We take 7 crystals of space group P1 and compare their density and effective electron mass, calculated with PBE using SIESTA.

```
crystal	density (g/cm³)	electron mass (mₑ)
Li2AsPSe4	4.006	0.34
Zn4AsPH2O10	4.277	0.39
Mg3Zn3Hg2Se4S4	4.585	0.13
Zn3Cd2HgS6	4.823	0.13
Zn3CdHg2S6	5.319	0.11
Mg4Hf2SiSnN8	5.459	0.37
Zn4SiGe2SnN8	5.722	0.17
```

In this table, effective electron mass and density show no clear relation. The density spans from Li2AsPSe4, at 4.006 g/cm³, to Zn4SiGe2SnN8, at 5.722 g/cm³.

PBE tends to give slightly larger volumes than measured, so the densities here are likely slightly too low.